For 16 crystals of space group R3 that contain oxygen I calculated the band gap, lattice parameter a and effective electron mass with PBEsol, using Quantum ESPRESSO, and collected the results in the table below.

| crystal | band gap (eV) | a (Å) | electron mass (mₑ) |
|---|---|---|---|
| Cd2BiSbO6 | 1.64 | 5.719 | 0.9 |
| CdSbO3 | 1.24 | 5.670 | 1.4 |
| ZrTiCd2O6 | 2.20 | 5.510 | 0.5 |
| CaCdSn2O6 | 1.88 | 5.485 | 0.3 |
| YAlIn2O6 | 2.37 | 5.375 | 0.3 |
| NaLiTiMoO6 | 2.40 | 5.266 | 1.4 |
| MgCdGeSnO6 | 2.00 | 5.248 | 0.2 |
| Sc3GaO6 | 4.33 | 5.236 | 1.8 |
| LaAlGa2O6 | 3.02 | 5.215 | 0.3 |
| Sc4AlGa3O12 | 3.99 | 5.124 | 0.5 |
| Ca2VBO6 | 2.91 | 5.111 | 4.6 |
| HfZn2SiO6 | 3.54 | 5.091 | 0.4 |
| LiTa2HO6 | 3.54 | 5.069 | 1.5 |
| ZnCdGe2O6 | 1.96 | 5.067 | 0.2 |
| Al3InO6 | 3.68 | 4.963 | 0.4 |
| Li2TaPO6 | 3.70 | 4.914 | 1.3 |

The largest band gap in the table belongs to Sc3GaO6 (4.33 eV). The smallest belongs to CdSbO3 (1.24 eV). There is a general tendency for the lattice parameter a to be smaller when the band gap is larger, but it is a tendency, not a strict rule. Sc3GaO6 and ZnCdGe2O6 go against the trend. The band gap is larger for Sc3GaO6 (4.33 eV versus 1.96 eV), but the lattice parameter a of Sc3GaO6 (5.236 Å) is larger than that of ZnCdGe2O6 (5.067 Å). The 6 crystals that contain cadmium have a mean band gap of 1.82 eV, and the rest have a mean of 3.35 eV.